# Crystals that contain tungsten: computed formation energy, mean nearest-neighbour distance, density and density of states near the Fermi level

The table below lists the formation energy, mean nearest-neighbour distance, density and density of states near the Fermi level of 12 crystals that contain tungsten, calculated with PBEsol in VASP.

| crystal | structure | formation energy (eV/atom) | mean nearest-neighbour distance (Å) | density (g/cm³) | DOS within 0.2 eV of the Fermi level (states/eV per atom) |
|---|---|---|---|---|---|
| ZrW9 | P-6m2 | 0.52 | 2.76 | 17.6 | 1.0 |
| InW6Sn | Pm-3 | 0.35 | 2.62 | 16.8 | 0.5 |
| ReWS6 | P4/mmm | 0.15 | 2.31 | 4.7 | 0.8 |
| PtRhW6 | P4/mmm | 0.05 | 2.78 | 19.0 | 0.9 |
| GaW3N | Pm-3m | 0.03 | 2.21 | 15.5 | 0.5 |
| NbW7 | P2/m | -0.04 | 2.73 | 18.0 | 0.4 |
| TaW4 | R-3m | -0.08 | 2.74 | 19.0 | 0.4 |
| NbCrW2C4 | Pmm2 | -0.14 | 2.13 | 11.6 | 0.4 |
| TaAl2W3Mo2 | C2 | -0.16 | 2.56 | 13.2 | 0.3 |
| Ti2WSi6 | C222 | -0.61 | 2.53 | 6.1 | 0.3 |
| K2ZrWS6 | P4/mmm | -0.93 | 2.59 | 4.0 | 0.4 |
| ZrTiW2N4 | Pmm2 | -1.01 | 2.15 | 11.4 | 0.5 |

The lowest formation energy is obtained for ZrTiW2N4 (-1.01 eV/atom) and the highest formation energy for ZrW9 (0.52 eV/atom). A higher formation energy mostly goes together with a higher density of states near the Fermi level in this table.

An exception is found for NbW7 and ZrTiW2N4: NbW7 has the higher formation energy of the two (-0.04 eV/atom against -1.01 eV/atom), yet its density of states near the Fermi level is lower (0.4 states/eV per atom against 0.5 states/eV per atom). A mean formation energy of -0.47 eV/atom is obtained for the 3 crystals that contain zirconium, compared with -0.05 eV/atom for the others.